### Aluminium vacancies, outward shift of the neighbours, maximum shift of a host atom and defect formation energy

For each of 16 aluminium vacancies, the outward shift of the neighbours, maximum shift of a host atom and defect formation energy were calculated with MACE-MPA-0, using MACE, and are entered in the table.

```
crystal      crystal structure                                                      defect  mean outward shift of neighbours (Å)  max. shift of a host atom (Å)  defect formation energy (eV)
ScAlN2                   P-4m2                                Al vacancy, cell of 31 atoms                                 0.533                           0.54                           6.7
InAlN2                      Cm                  Al vacancy (site 2 of 3), cell of 35 atoms                                 0.242                           0.38                           8.3
Al7GaN8                     Cm                  Al vacancy (site 6 of 7), cell of 31 atoms                                 0.238                           0.26                           8.8
VAlC2                   P6_3mc                                Al vacancy, cell of 31 atoms                                 0.141                           0.16                           4.6
AlIn2AsP2                P-3m1                                Al vacancy, cell of 23 atoms                                 0.128                           0.13                           2.4
BaAl9Fe2                P6/mmm                 Al vacancy (10-fold site), cell of 23 atoms                                -0.010                           0.14                           1.8
YAl8Fe4                 I4/mmm                 Al vacancy (14-fold site), cell of 25 atoms                                -0.011                           0.20                           2.0
TiAl4Cu                   Cmmm                  Al vacancy (site 3 of 5), cell of 23 atoms                                -0.018                           0.13                           0.9
Al5Cu                    P-3m1                  Al vacancy (site 2 of 3), cell of 23 atoms                                -0.029                           0.06                           0.7
AlCu                      R-3m                                Al vacancy, cell of 31 atoms                                -0.032                           0.07                           0.8
AlNi                      R-3m                                Al vacancy, cell of 31 atoms                                -0.039                           0.09                           0.8
TaNbAl6                 P4/mmm  Al vacancy (next to 8 Al, 2 Nb and 2 Ta), cell of 31 atoms                                -0.045                           0.10                           2.2
Al4CuRu                 P4/mmm                                Al vacancy, cell of 23 atoms                                -0.069                           0.29                           1.7
MgAl2              cubic Laves                                Al vacancy, cell of 47 atoms                                -0.076                           0.08                           0.4
AlCoNiRu                 F-43m                                Al vacancy, cell of 31 atoms                                -0.141                           0.22                           3.1
Al2Ga2InAs5                R3m                  Al vacancy (site 1 of 2), cell of 29 atoms                                -0.191                           0.31                           3.2
```

On the whole, crystals with a larger maximum shift of a host atom also have a higher defect formation energy, though not without exception. The trend fails for the Al vacancy in Al4CuRu and the Al vacancy in VAlC2. Although the maximum shift of a host atom of the Al vacancy in Al4CuRu is larger (0.29 Å, against 0.16 Å), its defect formation energy is lower, at 1.7 eV against 4.6 eV. Mean defect formation energy: 7.9 eV for the 3 crystals that contain nitrogen, 1.9 eV for the rest. The defect energies are for neutral defects, with atoms exchanged with the pure elements.